This table gives the formation energy, lattice parameter c and band gap of 7 crystals of space group P-31m. The figures were calculated, using rev-vdW-DF2 within CP2K.

\begin{tabular}{lrrr}
\hline
crystal & formation energy (eV/atom) & c (Å) & band gap (eV) \\
\hline
YI3 & -1.78 & 6.98 & 2.6 \\
BiI3 & -0.80 & 7.02 & 2.1 \\
ScI3 & -1.62 & 6.85 & 2.0 \\
AsI3 & -0.53 & 6.89 & 1.8 \\
SbI3 & -0.67 & 6.98 & 1.8 \\
AlGeTe3 & -0.26 & 7.18 & 0.8 \\
AlPbTe3 & -0.16 & 6.67 & 0.0 \\
\hline
\end{tabular}

As a general trend, a crystal with a higher formation energy tends to have a smaller band gap. The trend does not hold for BiI3 and ScI3. Although the formation energy of BiI3 is higher (−0.80 eV/atom against −1.62 eV/atom), its band gap of 2.1 eV is larger than the 2.0 eV of ScI3. The series AsI3 −0.53 eV/atom, SbI3 −0.67 eV/atom, BiI3 −0.80 eV/atom replaces one element by the next one down its group, and the formation energy drops each time. Of the crystals listed, AlPbTe3 has the highest formation energy (−0.16 eV/atom) and YI3 the lowest (−1.78 eV/atom).